### Calculated substitution energy, distance to the site's neighbours and change in volume per atom of arsenic-doped crystals

Below are 14 arsenic-doped crystals with their substitution energy, distance to the site's neighbours and change in volume per atom. I computed every value in CP2K at the LDA level.

```
crystal,crystal structure,defect,substitution energy (eV),mean distance to neighbours (Å),change in volume (%)
Ge4Sn,R3m,"As-doped, cell of 30 atoms",0.33,2.47,-0.6
BiSbTe2Se,R3m,"As-doped, cell of 30 atoms",0.70,2.74,-1.8
Sc2Ge2Te5,P-3m1,"As-doped, cell of 36 atoms",0.36,2.71,-1.9
Sb4Te5Se,R3m,"As-doped, cell of 40 atoms",0.61,2.80,-0.8
MoSnSe4,P-6m2,"As-doped, cell of 24 atoms",0.90,2.57,-2.0
Na4HgP2,R-3m,"As-doped, cell of 28 atoms",-0.16,2.46,0.7
CaCd2P2,P-3m1,"As-doped, cell of 30 atoms",-0.05,2.80,0.7
Si3Ge5,P3m1,"As-doped, cell of 32 atoms",0.49,2.45,0.3
Sb2Te2Se,R-3m,"As-doped, cell of 65 atoms",0.95,2.90,-0.4
AlAgSeS,R3m,"As-doped, +3% biaxial strain in the (0001) plane, cell of 28 atoms",0.85,2.52,0.3
Cd3TeSe2,P3m1,"As-doped, cell of 54 atoms",1.63,2.54,-0.2
Zr2SeS3,P3m1,"As-doped, cell of 24 atoms",2.23,2.61,1.3
TiMoS4,P-6m2,"As-doped, cell of 24 atoms",1.94,2.54,-0.3
CdHg2Te3,P3m1,"As-doped, cell of 24 atoms",0.87,2.56,-2.2
```

The substitution energy and the distance to the site's neighbours do not follow each other in any clear way here. These are neutral defects. Any atom added or removed is taken from or given to the pure element.